Calculated bulk modulus, Debye temperature and Young's modulus of crystals of space group Cmcm

The table lists 9 crystals of space group Cmcm with their bulk modulus, Debye temperature and Young's modulus, calculated with PET-OMat-S in UPET. Mean atomic masses are taken from the formulas, not from the calculations.

\begin{tabular}{lrrrr}
\hline
crystal & bulk modulus (GPa) & elastic Debye temperature (K) & Young's modulus (GPa) & mean atomic mass (u) \\
\hline
Si3C & 124.15 & 727.00 & 194.59 & 24 \\
CoNi2B3 & 269.69 & 664.78 & 302.78 & 35 \\
Si & 74.85 & 544.96 & 112.98 & 28 \\
Hf3CN2 & 249.49 & 502.98 & 399.30 & 96 \\
Zr3BiN & 108.71 & 279.12 & 113.97 & 99 \\
CrHSe2 & 53.75 & 269.73 & 56.85 & 53 \\
K4As3 & 16.09 & 200.92 & 25.52 & 54 \\
K4Sb3 & 14.14 & 164.69 & 22.08 & 75 \\
K4Bi3 & 12.60 & 124.10 & 18.57 & 112 \\
\hline
\end{tabular}

Of all entries, the bulk modulus is highest for CoNi2B3, at 269.69 GPa, and lowest for K4Bi3, at 12.60 GPa. The Young's modulus and the bulk modulus tend to increase together. Hf3CN2 and CoNi2B3 run against this. Hf3CN2 has the higher Young's modulus (399.30 GPa against 302.78 GPa), but its bulk modulus, 249.49 GPa, is lower than the 269.69 GPa of CoNi2B3. A mean bulk modulus of 14.28 GPa is found for the 3 crystals that contain potassium, against 146.77 GPa for the rest.